## Calculated elastic constant C11, minimum optical phonon frequency and elastic constant C12 for crystals of two elements

For each of 13 crystals of two elements, the following table gives the elastic constant C11, minimum optical phonon frequency and elastic constant C12 as calculated with PBE in GPAW.

| crystal | structure | C11 (GPa) | min. optical phonon at Γ (cm⁻¹) | C12 (GPa) |
|---|---|---|---|---|
| SnO2 | fluorite | 482.23 | 293 | 45.78 |
| NbAl | P4/mmm | 298.87 | 219 | 40.43 |
| CrSi2 | P6_422 | 410.93 | 202 | 70.22 |
| Ni3Si | Cu3Au type | 318.93 | 196 | 164.12 |
| NiCu2 | fluorite | 123.82 | 175 | 112.67 |
| CeB6 | Pm-3m | 482.76 | 174 | 16.31 |
| Li2La | P6/mmm | 34.47 | 142 | 15.02 |
| MgSi3 | P-6m2 | 50.91 | 103 | 49.72 |
| Si3Sn | P-4m2 | 140.16 | 98 | 23.97 |
| HfO2 | P4_2/mnm | 266.03 | 96 | 185.47 |
| Ag3Au | Cu3Au type | 123.68 | 93 | 92.30 |
| NbTe4 | P4/mcc | 68.63 | 65 | 14.49 |
| Hg2Sn | antifluorite | 37.60 | 55 | 31.35 |

At the upper end of the range of elastic constant C11 lies CeB6 with 482.76 GPa, and at the lower end Li2La with 34.47 GPa. Moving to entries with a higher elastic constant C11, one usually finds that the minimum optical phonon frequency is higher as well. Compared with NbAl, CeB6 has a higher elastic constant C11 (482.76 GPa vs. 298.87 GPa) and still a lower minimum optical phonon frequency (174 cm⁻¹ vs. 219 cm⁻¹), contrary to the trend. Likewise, Ag3Au shows the higher elastic constant C11 when compared with Li2La (123.68 GPa and 34.47 GPa, respectively), but its minimum optical phonon frequency is lower (93 cm⁻¹ against 142 cm⁻¹). Close agreement in elastic constant C11 between SnO2 (482.23 GPa) and CeB6 (482.76 GPa) is not matched by their minimum optical phonon frequency, which is 293 cm⁻¹ and 174 cm⁻¹.